Below are 11 crystals that contain oxygen. Their volume per atom, maximum atomic spin moment and formation energy come from PBE+U calculations carried out in VASP.

| crystal | structure | volume per atom (Å³) | max. spin moment of an atom (μB) | formation energy (eV/atom) |
|---|---|---|---|---|
| GdGaSe2O | Pca2_1 | 20.97 | 6.8 | −2.08 |
| Rb2K4Mn2O5 | P4_2/mnm | 22.55 | 4.4 | −1.52 |
| Fe2NiO4 | I4_1md | 11.06 | 4.3 | −1.53 |
| VCrFeO6 | P4_2nm | 10.23 | 4.3 | −2.00 |
| BaMn3Fe4O12 | C2/m | 10.97 | 4.2 | −1.91 |
| Mg3Cr8FeO16 | Cm | 10.92 | 3.7 | −2.52 |
| NaCr11O17 | R3m | 12.86 | 3.6 | −2.17 |
| NaCo4BiO7 | Cmc2_1 | 13.69 | 2.6 | −1.42 |
| KNiSnO4 | Pnma | 16.01 | 2.0 | −1.48 |
| BaSrV3O9 | Cc | 14.35 | 1.0 | −2.82 |
| CsVB2O6 | Pmn2_1 | 15.67 | 0.0 | −2.62 |

Rb2K4Mn2O5 has the largest volume per atom in the table, 22.55 Å³, and VCrFeO6 the smallest, 10.23 Å³. Knowing the volume per atom of a crystal in this table says little about its formation energy. Although the volume per atom of BaMn3Fe4O12 (10.97 Å³) is close to that of Mg3Cr8FeO16 (10.92 Å³), their formation energies differ clearly: −1.91 eV/atom against −2.52 eV/atom.